For 13 sheets that contain selenium, the table gives the electron affinity and ionisation energy. These are calculated values, obtained with r2SCAN in GPAW. Before these calculations, the structures were relaxed with a different method, PBE+D3(BJ).

\begin{tabular}{lrrr}
\hline
crystal & form & electron affinity (eV) & ionisation energy (eV) \\
\hline
PtSe2 & single layer & 4.40 & 6.0 \\
SnSe2 & parallel, Se over Se & 5.30 & 6.3 \\
GaSe & single layer & 3.57 & 6.1 \\
TiSn2Se6 & single layer & 5.78 & 5.8 \\
WSeS & 2 layers & 4.30 & 5.8 \\
HfSe2 & turned 180°, Se over Se & 5.08 & 5.8 \\
HfSeS & 2 layers & 5.18 & 6.0 \\
Al2SeS & 3 layers & 4.11 & 5.9 \\
GaInSe2 & 2 layers & 4.48 & 6.0 \\
MoSe2 & single layer & 3.86 & 5.5 \\
Bi2Te2Se & 2 layers & 4.50 & 5.2 \\
InSe & parallel, Se over a hollow & 4.49 & 5.9 \\
SnSeS & 2 layers & 5.18 & 6.3 \\
\hline
\end{tabular}

We find no clear connection between the ionisation energy and the electron affinity of these crystals.